Crystals that contain oxygen: net spin moments per atom

Net spin moments per atom of 8 crystals that contain oxygen, from PW91 calculations in VASP 6.6.1. Structures were relaxed beforehand with PBEsol. Unlike the other columns, mean atomic mass follows directly from the formula.

```
crystal        structure  net moment per atom (μB)  mean atomic mass (u)
NaSr6LiIr2O12        R32                     0.181                  51.5
TiVO4              I-4m2                     0.156                  27.1
Li8VO6               R-3                     0.067                  13.5
TiTaO4            I4_1md                     0.127                  48.8
Sr3LiIrO6           R-3c                     0.181                  50.7
CuSO4             Pmn2_1                     0.093                  26.6
NaSr3IrO6           R-3c                     0.181                  52.2
CrRh2O4           spinel                     0.000                  46.0
```

For the 3 crystals that contain iridium, the mean net spin moment per atom is 0.181 μB, compared with 0.089 μB for the rest. Crystals with a larger net spin moment per atom mostly have a higher mean atomic mass. An exception is CuSO4: its net spin moment per atom is larger than that of CrRh2O4 (0.093 μB against 0.000 μB), yet its mean atomic mass is lower (26.6 u against 46.0 u).